This data set lists the mean nearest-neighbour distance, minimum direct gap and effective electron mass of 11 crystals of space group P-6m2. All values were calculated with r2SCAN in GPAW 26.7.0.

| crystal | mean nearest-neighbour distance (Å) | minimum direct gap (eV) | electron mass (mₑ) |
|---|---|---|---|
| Cs3Br2Cl | 3.59 | 4.98 | 0.410 |
| BaLiBi | 3.14 | 0.78 | 0.124 |
| BaAs | 3.00 | 1.08 | 0.199 |
| Mg2PCl | 2.59 | 1.72 | 0.323 |
| Mg4As2Se | 2.54 | 1.17 | 0.164 |
| Sc2BeP2S | 2.31 | 1.48 | 0.638 |
| Ca2ZnO3 | 2.21 | 2.29 | 0.365 |
| YAlN2 | 2.16 | 0.88 | 0.179 |
| InAlN2 | 2.05 | 1.79 | 0.163 |
| NaSrCO3F | 1.80 | 4.18 | 0.664 |
| SiC | 1.77 | 3.19 | 0.381 |

As a rule, though not without exception, a larger minimum direct gap is accompanied by a larger effective electron mass in this set. The trend does not hold for Ca2ZnO3 and Sc2BeP2S. Although Ca2ZnO3 has the larger minimum direct gap of the two (2.29 eV versus 1.48 eV), its effective electron mass of 0.365 mₑ is smaller than that of Sc2BeP2S (0.638 mₑ). InAlN2 and BaAs also run against the trend. At 1.79 eV, the minimum direct gap of InAlN2 is larger than that of BaAs, which is 1.08 eV. Even so, InAlN2 has the smaller effective electron mass: 0.163 mₑ, compared with 0.199 mₑ for BaAs. NaSrCO3F has the largest effective electron mass of all entries, at 0.664 mₑ. At the other end is BaLiBi, with 0.124 mₑ.